Calculated shear modulus, bulk modulus and maximum zone-centre phonon frequency without LO shift of crystals of space group P3m1

The shear modulus, bulk modulus and maximum zone-centre phonon frequency without LO shift of 10 crystals of space group P3m1 were calculated with LDA in GPAW and are tabulated below.

```
crystal    shear modulus (GPa)  bulk modulus (GPa)  max. phonon at Γ, no LO shift (cm⁻¹)
MgHg2Te3                    13               43.90                                 255.1
ZnCdSeS                     23               66.98                                 290.3
ZrPI                        26               35.25                                 325.4
ZnHgS2                      24               72.94                                 339.4
MgHgS2                      16               63.39                                 339.7
Al6SbAs5                    39               71.74                                 387.5
GaAlP2                      48               91.25                                 441.8
AlGaBAs3                    52               87.85                                 636.9
GaB2SbAs2                   73              102.81                                 644.1
Al2PN                       58              122.91                                 659.1
```

Maximum zone-centre phonon frequency without LO shift and shear modulus tend to rise together, a higher maximum zone-centre phonon frequency without LO shift mostly going with a higher shear modulus. Although the maximum zone-centre phonon frequency without LO shift of MgHgS2 is higher than that of ZrPI (339.7 cm⁻¹ against 325.4 cm⁻¹), its shear modulus is lower (16 GPa against 26 GPa).